# Density of states near the Fermi level, surface energy and work function of films with (10-10) faces that contain strontium

Below are density of states near the Fermi level, surface energy and work function for 6 films with (10-10) faces that contain strontium. All values come from PBEsol calculations run in VASP.

```
crystal             crystal structure    film  DOS within 0.2 eV of the Fermi level (states/eV per atom)  surface energy (J/m²)  work function (eV)
SrCaMg4(10-10)                 P6_3mc  11.0 Å                                                       0.87                   0.64               2.963
Sr5Mg(10-10)                      R32   4.0 Å                                                       1.38                   0.43               2.602
Ba2SrPt3Sb3(10-10)                R32   6.8 Å                                                       0.42                   0.77               3.194
SrMg2(10-10)                 P6_3/mmc  16.7 Å                                                       0.84                   0.58               2.847
Sr(10-10)                         hcp   7.2 Å                                                       1.40                   0.40               2.574
SrIn2(10-10)                 P6_3/mmc   8.7 Å                                                       0.85                   1.06               4.264
```

SrIn2(10-10) has the largest work function in the table (4.264 eV), and Sr(10-10) has the smallest work function (2.574 eV). The order by surface energy and the order by work function are identical, without exception. Averaged over the 3 crystals that contain magnesium, the work function is 2.804 eV. For the remaining crystals it is 3.344 eV.